For 6 sheets that contain silicon, the mean nearest-neighbour distance and minimum direct gap were calculated with PBE+D3(BJ). The program used was the unnamed code. The table below shows the results.

```
crystal	form	mean nearest-neighbour distance (Å)	minimum direct gap (eV)
SiS2	single layer	2.140	3.46
MgAu2SiS4	2 layers	2.234	1.82
SiGeP2	3 layers	2.307	0.55
SiPbN2	single layer	1.892	1.83
SiSeS	2 layers	2.373	1.21
SiGe5AsP5	2 layers	2.344	1.02
```

The minimum direct gap and the mean nearest-neighbour distance tend to move in opposite directions: a larger minimum direct gap usually goes with a smaller mean nearest-neighbour distance. Compare SiSeS and SiGeP2. SiSeS has the larger minimum direct gap, 1.21 eV against 0.55 eV. Its mean nearest-neighbour distance, however, is larger: 2.373 Å against 2.307 Å.